# Films that contain nickel: density of states near the Fermi level and work function

Here we compare 7 films that contain nickel. For each one the table gives the density of states near the Fermi level and work function. The values come from PBEsol calculations in GPAW.

| crystal | crystal structure | film | DOS within 0.2 eV of the Fermi level (states/eV per atom) | work function (eV) |
|---|---|---|---|---|
| Co5Ni(001) | P2/m | 6.0 Å | 1.4 | 5.23 |
| FeNi3(111) | Cu3Au type | 6.0 Å | 1.0 | 5.18 |
| Fe2NiSi(110) | F-43m | 3.9 Å | 0.8 | 4.88 |
| TiNiSi2(001) | Pmmn | 14.5 Å | 0.6 | 3.62 |
| AlNi(100) | C2/m | 21.4 Å | 0.6 | 4.55 |
| NiPdSi2(010) | – | 12 Å, Pd at the surface | 0.5 | 4.37 |
| AlNi2Pt2Si3(010) | – | 11 Å, Al at the surface | 0.4 | 4.23 |

- At the top of the density of states near the Fermi level scale stands Co5Ni(001), with 1.4 states/eV per atom. At the bottom stands AlNi2Pt2Si3(010), with 0.4 states/eV per atom.
- The table shows a trend. The density of states near the Fermi level is usually higher in crystals whose work function is larger.
- An exception is NiPdSi2(010) against TiNiSi2(001). Its work function is larger (4.37 eV against 3.62 eV), yet its density of states near the Fermi level is lower (0.5 states/eV per atom against 0.6 states/eV per atom).
- Group the crystals. Those that contain silicon (4 of them) average 0.6 states/eV per atom in density of states near the Fermi level. The remaining ones average 1.0 states/eV per atom.